**Computed densities of states near the Fermi level for crystals of space group P4/mmm that contain tin**

The table lists the densities of states near the Fermi level of 12 crystals of space group P4/mmm that contain tin, calculated with LDA in GPAW 26.7.0. The structures had been relaxed beforehand with PBE. The mean atomic mass was not a calculated result but followed from the formula.

```
crystal	DOS within 0.2 eV of the Fermi level (states/eV per atom)	mean atomic mass (u)
CoNiSn2	0.76	89
Mg6HgSn	0.42	58
Mg6InSn	0.42	47
InAu6Sn	0.33	177
SrAl2SnO6	0.29	36
InAg6Sn	0.29	110
TiNbSn2O6	0.28	47
BaAl2SnO6	0.28	41
NbSn2SbO6	0.23	55
CdSnSeS	0.19	86
NaSnHBr2	0.17	61
MgSnS2	0.06	52
```

We saw no clear link between the mean atomic mass and the density of states near the Fermi level of these crystals. For density of states near the Fermi level, the extremes were CoNiSn2 at 0.76 states/eV per atom and MgSnS2 at 0.06 states/eV per atom.